Point defects in crystals that contain silicon, calculated maximum gap near the Fermi level and maximum atomic spin moment

This table holds calculated maximum gap near the Fermi level and maximum atomic spin moment for 11 point defects in crystals that contain silicon. The calculations used LDA and were run in CP2K. Before these calculations, all structures had been relaxed with r2SCAN.

```
crystal     crystal structure                                      defect  max. gap near the Fermi level (eV)  max. spin moment of an atom (μB)
Si4Ge                   I-4m2  Si vacancy (site 2 of 5), cell of 49 atoms                               0.348                               0.0
TiSiC2                    R3m                   N-doped, cell of 48 atoms                               0.377                               0.2
MgSiN2                 Pna2_1                  Sb-doped, cell of 32 atoms                               0.949                               0.7
ZnAg2SiS4                  Pc                  As-doped, cell of 32 atoms                               0.982                               0.5
Mg2SiGeN4                P2_1                  Bi-doped, cell of 32 atoms                               1.165                               0.7
SiGe2Sn3N8                 Pm                                     16.7% V                               1.181                               0.9
SiC                       R3m                   V-doped, cell of 70 atoms                               1.383                               1.0
Ge2SiN4                 I-42d                  In-doped, cell of 28 atoms                               2.114                               0.1
MgGa2SiN4               I-42m                  Cd-doped, cell of 40 atoms                               2.478                               0.2
ZnSiN2                 Pna2_1                  In-doped, cell of 32 atoms                               2.879                               0.2
Si5GeN8                   I-4                                      20% Al                               3.122                               0.1
```

V-doped SiC has the largest maximum atomic spin moment in the table, at 1.0 μB. The Si vacancy in Si4Ge has the smallest, at 0.0 μB. In this table the maximum gap near the Fermi level and the maximum atomic spin moment show no clear relation.